This page lists the ionisation energy, band gap, mean nearest-neighbour distance and surface energy of 15 films that contain nitrogen. I calculated all values with PBEsol in Quantum ESPRESSO.

```
crystal          crystal structure    film  ionisation energy (eV)  band gap (eV)  mean nearest-neighbour distance (Å)  surface energy (J/m²)
Ca2AuN(110)                   Cmcm   3.4 Å                    2.65          0.580                               2.2976                    0.9
Sc3InN4(110)                P4/mmm   4.5 Å                    3.86          1.119                               2.1406                    1.2
Sc4AlN5(110)                  I4/m  14.7 Å                    3.52          0.484                               2.1072                    2.2
InN(110)               zinc blende   7.1 Å                    5.32          0.632                               2.0985                    1.4
Al2GaP2N(11-20)               P3m1   3.6 Å                    5.67          1.806                               2.0720                    0.5
ScAlN2(110)                 P4/mmm   6.4 Å                    3.64          1.306                               2.0629                    1.2
Zn2NCl(010)                 Pna2_1  10.9 Å                    6.30          2.149                               1.9738                    0.8
AlGaAsN(11-20)                 R3m   3.5 Å                    5.50          2.197                               1.9684                    0.3
GaIn2N3(11-20)                P3m1   3.4 Å                    5.55          1.341                               1.9373                    1.2
AlGaInN3(010)                   Cm   6.5 Å                    5.55          1.249                               1.8906                    1.8
AlN(110)               zinc blende  10.8 Å                    5.64          2.583                               1.8563                    2.4
Mg3BN3(110)                 P4/mmm   6.5 Å                    3.92          0.586                               1.7491                    0.8
AlBPN(11-20)                  P3m1   7.9 Å                    5.23          1.701                               1.7061                    1.4
AlB2N3(100)                  I-4m2   6.8 Å                    5.39          1.382                               1.5897                    2.3
Na2LiN3O6(010)                Imm2  15.4 Å                    5.03          2.140                               1.5289                    0.2
```

The highest ionisation energy in the table belongs to Zn2NCl(010) (6.30 eV), the lowest to Ca2AuN(110) (2.65 eV). Crystals with a higher ionisation energy mostly have a larger band gap as well, though not in every case. One exception is AlGaInN3(010): its ionisation energy is higher than that of Na2LiN3O6(010) (5.55 eV against 5.03 eV), yet its band gap is smaller (1.249 eV against 2.140 eV). InN(110) and ScAlN2(110) likewise do not fit. Of the two, InN(110) has the higher ionisation energy, 5.32 eV as opposed to 3.64 eV, yet I get a band gap of 0.632 eV for InN(110), which is smaller than the 1.306 eV of ScAlN2(110). GaIn2N3(11-20) and AlN(110) have nearly the same ionisation energy (5.55 eV and 5.64 eV), but clearly different band gaps (1.341 eV and 2.583 eV). Averaged over the 3 crystals that contain scandium, the ionisation energy is 3.67 eV, against 5.15 eV for the rest.